# Calculated net spin moment per atom and density of states near the Fermi level for films with (110) faces

This section looks at 11 films with (110) faces. For each of them, the net spin moment per atom and density of states near the Fermi level were calculated with HSE06, using the unnamed plane-wave code. A separate method, PBEsol, was used to relax the crystal structures before these calculations were made.

\begin{tabular}{lrrrr}
\hline
crystal & crystal structure & film & net moment per atom (μB) & DOS within 0.2 eV of the Fermi level (states/eV per atom) \\
\hline
V4SeO7(110) & – & 13 Å, Se at the surface & 0.38 & 0.074 \\
Ti8Mn4C3O3(110) & – & 7 Å, Mn at the surface & 0.80 & 0.197 \\
MnAlCo2(110) & Heusler & 9.9 Å & 1.53 & 0.225 \\
Ti8Cr4C3O3(110) & – & 7 Å, Cr at the surface & 0.59 & 0.246 \\
Mn5Al3Co10Sn2(110) & – & 10 Å, Sn at the surface & 1.51 & 0.267 \\
Ti8V4C3O3(110) & – & 7 Å, V at the surface & 0.45 & 0.269 \\
CrFeCoGe(110) & F-43m & 4.0 Å & 2.24 & 0.308 \\
Mn2GaCo(110) & F-43m & 4.0 Å & 2.49 & 0.330 \\
Mn5Al3Co10Si2(110) & – & 10 Å, Si at the surface & 1.46 & 0.357 \\
Mn5Zn2Al3Co10(110) & – & 10 Å, Zn at the surface & 1.53 & 0.370 \\
Ta10CoRuMo8(110) & – & 9 Å, Ru at the surface & 0.11 & 0.507 \\
\hline
\end{tabular}

For this set of crystals, the net spin moment per atom does not follow the density of states near the Fermi level in any obvious way. Taking only the 4 crystals that contain oxygen, the mean net spin moment per atom comes out as 0.56 μB, compared with 1.55 μB for the remaining ones.